Below are the elastic constant C33 and lattice parameter a for 9 crystals of space group R3m that contain tellurium. I computed every value with PET-MAD-S 1.6+D3(BJ) in UPET 0.3.1. I should keep in mind that some of these crystals are only hypothetical. The calculations say nothing about whether they can be made.

| crystal | C33 (GPa) | a (Å) |
|---|---|---|
| GaCuTeS | 108 | 3.976 |
| ScBiTeSe2 | 59 | 4.062 |
| ScBiTe2Se | 56 | 4.120 |
| BiSbTeSe2 | 43 | 4.177 |
| BiSbTe3 | 37 | 4.314 |
| ZnCd4Te3Se2 | 78 | 4.416 |
| Cd2TeSe | 71 | 4.453 |
| Zn2Cd3Te5 | 79 | 4.464 |
| Cd4HgTe3Se2 | 69 | 4.493 |

GaCuTeS has the highest elastic constant C33 in the table (108 GPa), and BiSbTe3 has the lowest elastic constant C33 (37 GPa). Sorting by the lattice parameter a does not bring the elastic constant C33 into any recognisable order. Taking only the 4 crystals that contain bismuth, I get a mean elastic constant C33 of 49 GPa. The others give 81 GPa.